# Calculated change in volume per atom and distance to the site's neighbours of point defects in crystals that contain silicon

Here we look at 7 point defects in crystals that contain silicon. For each one, the change in volume per atom and distance to the site's neighbours were calculated with PBEsol, using the unnamed plane-wave code.

| crystal | crystal structure | defect | change in volume (%) | mean distance to neighbours (Å) |
|---|---|---|---|---|
| Si3Ge | P3m1 | 11.1% P | −1.1 | 2.31 |
| Si2Ge3Sn | Cm | 8.33% P | −0.4 | 2.44 |
| Si7Ge | Pm | As-doped, cell of 32 atoms | 0.4 | 2.44 |
| SiGe | Cm | 8.33% As, −1% biaxial strain in the (10-10) plane | 0.4 | 2.46 |
| Ca5Si3 | I4/mcm | Al-doped, cell of 32 atoms | 1.3 | 3.29 |
| CoSi | P2_13 | 6.25% Al | 2.1 | 2.56 |
| TaSiAs | P4/nmm | 25% Zr | 2.5 | 2.72 |

The largest distance to the site's neighbours in this table is that of Al-doped Ca5Si3, 3.29 Å, while the smallest is that of Si3Ge with 11.1% P, 2.31 Å. In most cases, a crystal whose distance to the site's neighbours is larger also has a larger change in volume per atom. Compared with CoSi with 6.25% Al, Al-doped Ca5Si3 has the larger distance to the site's neighbours (3.29 Å against 2.56 Å), yet its change in volume per atom of 1.3 % is smaller than the 2.1 % of CoSi with 6.25% Al.